**Calculated defect formation energy, outward shift of the neighbours and gap between filled and empty levels for point defects in crystals that contain germanium**

Here we look at 11 point defects in crystals that contain germanium. For each one, the table gives the defect formation energy, outward shift of the neighbours and gap between filled and empty levels as calculated with r2SCAN using the unnamed code.

\begin{tabular}{lrrrrr}
\hline
crystal & crystal structure & defect & defect formation energy (eV) & mean outward shift of neighbours (Å) & gap between filled and empty levels (eV) \\
\hline
SiGe4Sn3 & Cm & Sn vacancy (site 3 of 3), cell of 31 atoms & 1.74 & -0.259 & 0.000 \\
Ge7Sn & Pmn2\_1 & Ge-on-Sn antisite, cell of 32 atoms & 0.29 & -0.116 & 0.000 \\
Ge4Te3S & Cm & Ge-on-S antisite, cell of 32 atoms & 1.55 & -0.086 & 0.000 \\
Si3Ge3N8 & Cc & Si-on-Ge antisite (site 1 of 3), cell of 28 atoms & -2.44 & -0.079 & 3.974 \\
Si3GeO8 & P2/m & O vacancy (site 2 of 4), cell of 47 atoms & 4.74 & -0.029 & 3.782 \\
CaGe2O5 & P-1 & O vacancy (site 2 of 5), cell of 31 atoms & 4.00 & -0.019 & 2.792 \\
SiGe & Cm & Ge-on-Si antisite (site 6 of 6), cell of 48 atoms & 0.05 & 0.039 & 0.764 \\
SiGe3O8 & C2/m & Ge-on-Si antisite, cell of 48 atoms & 3.12 & 0.073 & 3.186 \\
ZnGeO3 & R-3 & Zn-on-Ge antisite, cell of 40 atoms & 4.34 & 0.094 & 0.384 \\
SiGe2SnO8 & C2/m & Sn-on-Ge antisite, cell of 36 atoms & 0.33 & 0.115 & 2.946 \\
SiGe4Sn & P3m1 & Sn-on-Si antisite, cell of 54 atoms & -0.06 & 0.170 & 0.000 \\
\hline
\end{tabular}

Comparing gap between filled and empty levels and defect formation energy in this table, no clear relation between the two appears. The 5 crystals that contain oxygen have a mean defect formation energy of 3.31 eV. For the others, the mean is 0.19 eV.

All defects here are neutral. Their energies refer to atoms exchanged with the pure elements.